The table lists 18 crystals that contain carbon. For each, it gives the bulk modulus, Young's modulus and maximum zone-centre phonon frequency without LO shift. All values were calculated with PET-MAD-S 1.6 in UPET.

\begin{tabular}{lrrrr}
\hline
crystal & structure & bulk modulus (GPa) & Young's modulus (GPa) & max. phonon at Γ, no LO shift (cm⁻¹) \\
\hline
Ba2Li2CS & P-6m2 & 39.7 & 56 & 420.29 \\
HfSi2Ge2C & P3m1 & 103.4 & 100 & 693.53 \\
Si3Ge3Sn2C2 & R3m & 86.0 & 113 & 734.99 \\
Si5Ge4SnC2 & Cm & 96.8 & 155 & 709.33 \\
Si6GeC3 & R3m & 123.5 & 201 & 804.06 \\
Si5Ge2C3 & I-4m2 & 143.2 & 211 & 738.53 \\
HfTa2SiC4 & P3m1 & 193.8 & 227 & 798.25 \\
TaWCN & R3m & 286.4 & 249 & 727.17 \\
NbWSiC & Pmm2 & 232.4 & 261 & 613.64 \\
LaB5C & P4mm & 173.0 & 277 & 1183.46 \\
Ru2Mo2P3C & P3m1 & 226.3 & 286 & 446.48 \\
Ta2WCN2 & Pm & 294.2 & 396 & 742.04 \\
TiTa2NbC4 & P2/m & 244.6 & 402 & 678.47 \\
Nb3Mo3C2N4 & P-3m1 & 278.9 & 402 & 584.81 \\
SiC & wurtzite & 206.0 & 403 & 828.08 \\
HfTi2C3 & I4/mmm & 224.2 & 414 & 660.92 \\
Ti4C3N & Pm-3m & 255.1 & 441 & 592.10 \\
TaNb2CN2 & C2 & 265.9 & 475 & 618.65 \\
\hline
\end{tabular}

The Young's modulus tends to follow the bulk modulus. Crystals whose bulk modulus is higher mostly have a Young's modulus that is higher. TaWCN and SiC break this trend. TaWCN has the higher bulk modulus of the two, 286.4 GPa against 206.0 GPa. Yet its Young's modulus is lower: 249 GPa against 403 GPa. Ta2WCN2 and HfTi2C3 break the tendency too. Ta2WCN2 has the higher bulk modulus, with 294.2 GPa against 224.2 GPa. Yet its Young's modulus is lower. It is 396 GPa, against 414 GPa for HfTi2C3. Split the table into two groups. The 5 crystals that contain germanium have a mean Young's modulus of 156 GPa. The rest average 330 GPa. The top value of the Young's modulus belongs to TaNb2CN2: 475 GPa. The bottom value belongs to Ba2Li2CS: 56 GPa.